# Maximum atomic spin moment and work function of films that contain iron

Below are the maximum atomic spin moment and work function of 9 films that contain iron. All values were calculated with PBE using CP2K.

| crystal | crystal structure | film | max. spin moment of an atom (μB) | work function (eV) |
|---|---|---|---|---|
| FeSi2(111) | fluorite | 6.2 Å | 0.000 | 5.084 |
| FeB(001) | Pnma | 4.0 Å | 2.532 | 4.586 |
| Fe2As(100) | P4/nmm | 3.7 Å | 2.643 | 4.212 |
| MnFeGe4(100) | I422 | 5.9 Å | 2.766 | 4.089 |
| Fe3C(100) | – | 8 Å, Fe at the surface | 2.846 | 3.446 |
| FeNi2Ru(101) | – | 8 Å, Ru at the surface | 2.906 | 5.144 |
| Fe2Ni2Pt(100) | – | 7 Å, Pt at the surface | 3.039 | 4.888 |
| Fe2Ni2Pd(100) | – | 7 Å, Pd at the surface | 3.083 | 4.426 |
| Mn2FeCo(110) | F-43m | 4.0 Å | 4.153 | 4.410 |

The work function is largest for FeNi2Ru(101) and smallest for Fe3C(100), with values of 5.144 eV and 3.446 eV. The work function and the maximum atomic spin moment don't seem to be connected in any clear way here. The 3 crystals that contain nickel have a mean work function of 4.819 eV, compared with 4.304 eV for the rest.